### Calculated minimum optical phonon frequency and effective hole mass of crystals that contain lutetium

Below are PBEsol values of minimum optical phonon frequency and effective hole mass for 15 crystals that contain lutetium, all calculated with VASP 6.6.1.

| crystal | structure | min. optical phonon at Γ (cm⁻¹) | hole mass (mₑ) |
|---|---|---|---|
| LuH3O3 | P6_3 | 111.23 | 1.060 |
| LuNbO4 | P2/c | 109.84 | 1.656 |
| NaLuC4 | Cm | 108.27 | 3.443 |
| Lu2CdSiO6 | R-3 | 105.29 | 1.981 |
| Lu2InN3 | I4/mmm | 102.30 | 0.333 |
| LuTaO4 | Pc | 94.44 | 2.453 |
| LuAsO4 | I4_1/amd | 85.48 | 2.622 |
| LuGaO3 | P6_3/mmc | 73.53 | 1.066 |
| CaLuScTe2Se2 | P2/m | 63.25 | 0.251 |
| LaLuO3 | P6_3/mmc | 57.81 | 2.563 |
| CsLuS2 | R-3m | 57.08 | 0.480 |
| LuAlP2 | P3m1 | 53.46 | 1.476 |
| LuCuIN | P3m1 | 49.13 | 0.506 |
| BaNa3LuSe4 | P-43m | 44.05 | 1.162 |
| LuMgAlO4 | I4mm | -310.78 | 1.138 |

Knowing the effective hole mass of a crystal here says little about its minimum optical phonon frequency. Values of minimum optical phonon frequency range from -310.78 cm⁻¹ for LuMgAlO4 to 111.23 cm⁻¹ for LuH3O3. In this table, imaginary phonon frequencies are listed as negative values. Any negative entry therefore means that the structure is unstable in the given form.